This table collects r2SCAN+D4 results for the band gaps of 10 crystals of space group Pnma. I performed the calculations with the unnamed code. The mean atomic mass is taken from the formula of each crystal and does not come from the computations.

```
crystal  mean atomic mass (u)  band gap (eV)
SrBr2                      82           5.17
PbF2                       82           4.75
BaBr2                      99           4.74
NaIO3                      40           4.18
ZrO2                       41           3.45
PbS                       120           1.50
La2S3                      75           1.33
Sn2S3                      67           0.94
MgB4                       14           0.46
GePd                       90           0.00
```

I find the largest band gap for SrBr2 and the smallest for GePd, at 5.17 eV and 0.00 eV respectively. Within this table, the band gap and the mean atomic mass appear to be unrelated. Averaged over the 3 crystals that contain sulfur, the band gap is 1.26 eV. The remaining crystals average 3.25 eV.